# Results for crystals that contain niobium: density and volume per atom

I have now computed density and volume per atom for 10 crystals that contain niobium with PBE, running VASP, and the results are collected in the following table. I list the mean atomic mass for reference. It comes from the chemical formula, not from the calculations.

| crystal | structure | mean atomic mass (u) | density (g/cm³) | volume per atom (Å³) |
|---|---|---|---|---|
| Y3NbO2 | P-4m2 | 65.3 | 5.584 | 19.4 |
| NbAl2 | P6/mmm | 49.0 | 4.960 | 16.4 |
| ScNb2O3 | Cmmm | 46.5 | 5.452 | 14.2 |
| NbC2 | P-1 | 39.0 | 6.066 | 10.7 |
| Nb2B5 | Fd-3m | 34.3 | 4.706 | 12.1 |
| Ca3Nb | Cu3Au type | 53.3 | 2.853 | 31.0 |
| Nb2SnSe | P4/nmm | 95.9 | 7.858 | 20.3 |
| Rb2Nb | P6/mmm | 87.9 | 3.680 | 39.7 |
| Nb5N | P-3m1 | 79.8 | 8.175 | 16.2 |
| TaNb2N3 | P6/mmm | 68.1 | 9.273 | 12.2 |

I see a general tendency for a larger volume per atom to go with a higher mean atomic mass. I note an exception in NbAl2 compared with TaNb2N3: its volume per atom is larger (16.4 Å³ versus 12.2 Å³), while its mean atomic mass is lower (49.0 u versus 68.1 u). I also found Ca3Nb and Nb5N to go against the trend. The volume per atom of Ca3Nb is larger, at 31.0 Å³ compared with 16.2 Å³ for Nb5N, but its mean atomic mass is lower, at 53.3 u against 79.8 u. Although NbAl2 (16.4 Å³) and Nb5N (16.2 Å³) are nearly equal in volume per atom, they differ clearly in mean atomic mass, with 49.0 u and 79.8 u respectively. Rb2Nb comes out with the largest volume per atom in the table, 39.7 Å³, while the smallest volume per atom, 10.7 Å³, belongs to NbC2.

Volumes from PBE are usually slightly larger than measured ones, which makes the densities slightly too low.